Calculated formation energies for a set of crystals that contain titanium

The table lists formation energies for 6 crystals that contain titanium, calculated at the PBE level with VASP. Unlike the other columns, the mean atomic mass is fixed by the formula alone.

| crystal | mean atomic mass (u) | formation energy (eV/atom) |
|---|---|---|
| Hf2TiMoSi4 (Pmmm) | 76.64 | −0.35 |
| Ti4Co5Pt (P4/mmm) | 68.12 | −0.34 |
| Ti2WMoCN (Imm2) | 66.92 | −0.60 |
| Ti3NbSi2Ge2 (Pm) | 54.74 | −0.44 |
| Ti5Al2C3 (R-3m) | 32.93 | −0.79 |
| Li2TiO3 (C2/m) | 18.29 | −2.45 |

Mean atomic mass and formation energy tend to increase together across the table. An exception is Hf2TiMoSi4: its mean atomic mass is higher than that of Ti4Co5Pt (76.64 u against 68.12 u), yet its formation energy is lower (−0.35 eV/atom against −0.34 eV/atom). Extremes of formation energy: Ti4Co5Pt at −0.34 eV/atom and Li2TiO3 at −2.45 eV/atom.